# A table of mean nearest-neighbour distance and Poisson's ratio for crystals that contain titanium

The table below lists the mean nearest-neighbour distance and Poisson's ratio of 12 crystals that contain titanium. All values were calculated with AM05 in VASP.

```
crystal,structure,mean nearest-neighbour distance (Å),Poisson's ratio
TiSiO4,F-43m,1.6557,0.396
TiPN3,Amm2,1.6992,0.340
TiPdGe,half-Heusler,2.5456,0.335
TiRu,CsCl type,2.6335,0.282
TiOs,CsCl type,2.6472,0.276
TiAs,rock salt,2.5588,0.275
Sr2TiPbO6,P4/mmm,2.1491,0.268
TiP,rock salt,2.4613,0.251
Ba2TiSnO6,Fm-3m,2.1628,0.239
BaTiO3,cubic perovskite,2.1613,0.231
TiC,rock salt,2.1460,0.216
Ti4C3N,Pm-3m,2.1327,0.199
```

Among these crystals, the Poisson's ratio is highest for TiSiO4 and lowest for Ti4C3N, with values of 0.396 and 0.199 respectively. We find no clear connection between mean nearest-neighbour distance and Poisson's ratio among these crystals.